# Calculated Young's modulus and mean nearest-neighbour distance of crystals that contain zinc

This table summarizes Young's modulus and mean nearest-neighbour distance of 8 crystals that contain zinc, as computed at the PBEsol level with GPAW. No calculation enters the mean atomic mass, which is fixed by the formula.

| crystal | Young's modulus (GPa) | mean atomic mass (u) | mean nearest-neighbour distance (Å) |
|---|---|---|---|
| ZnSnSeS (P3m1) | 37.86 | 73.78 | 2.4838 |
| ZnGeCS (Pmm2) | 155.17 | 45.52 | 2.0662 |
| MgZnO2 (P3m1) | 114.94 | 30.42 | 1.9726 |
| MgZn3Se4 (Pm-3m) | 99.13 | 67.04 | 2.6589 |
| ZnCdTe2 (P3m1) | 47.39 | 108.25 | 2.6730 |
| MgZnTeSe (Pmm2) | 47.65 | 74.06 | 2.5452 |
| ZnGaInTe4 (I-4) | 47.58 | 108.62 | 2.6649 |
| ZnO (P4_2/mnm) | 92.23 | 40.69 | 1.9385 |

In general, Young's modulus falls as mean atomic mass rises in this set. This does not hold for ZnGaInTe4 and ZnSnSeS: ZnGaInTe4 has the higher mean atomic mass (108.62 u against 73.78 u), but its Young's modulus is higher (47.58 GPa against 37.86 GPa). Among the 3 crystals that contain tellurium, the mean Young's modulus is 47.54 GPa. For all others it is 99.87 GPa. The highest Young's modulus in the table belongs to ZnGeCS (155.17 GPa), the lowest to ZnSnSeS (37.86 GPa). Some of these crystals exist only on paper, and calculations of this type cannot tell whether all of them can be made.